Calculations with PBEsol in VASP give the density of states near the Fermi level and surface energy of 8 films that contain germanium, collected in the table.

\begin{tabular}{lrrrr}
\hline
crystal & crystal structure & film & DOS within 0.2 eV of the Fermi level (states/eV per atom) & surface energy (J/m²) \\
\hline
Si2GeC(010) & Cm & 5.2 Å & 0.205 & 1.0 \\
Si5GeC2(11-20) & R3m & 4.9 Å & 0.279 & 1.1 \\
YAl2Ge2(11-20) & P-3m1 & 6.4 Å & 0.319 & 1.1 \\
AuGe2(311) & fluorite & 7.5 Å & 0.340 & 0.7 \\
SiGeP2(010) & Cm & 5.2 Å & 0.497 & 1.0 \\
MgScGe2(010) & Amm2 & 4.0 Å & 0.779 & 1.3 \\
Pt3Ge(010) & C2/m & 3.9 Å & 0.791 & 2.0 \\
TaGe2(001) & Fddd & 8.9 Å & 0.834 & 1.8 \\
\hline
\end{tabular}

A higher density of states near the Fermi level mostly goes with a higher surface energy. The trend does not hold for AuGe2(311) and Si5GeC2(11-20). Although the density of states near the Fermi level of AuGe2(311) is higher (0.340 states/eV per atom versus 0.279 states/eV per atom), its surface energy, 0.7 J/m², is lower than that of Si5GeC2(11-20), 1.1 J/m².

SiGeP2(010) and YAl2Ge2(11-20) break the trend as well: the density of states near the Fermi level of SiGeP2(010) is higher (0.497 states/eV per atom against 0.319 states/eV per atom), while its surface energy is lower (1.0 J/m² against 1.1 J/m²). The density of states near the Fermi level of MgScGe2(010), 0.779 states/eV per atom, is close to that of Pt3Ge(010), 0.791 states/eV per atom. Their surface energies, 1.3 J/m² and 2.0 J/m², are not.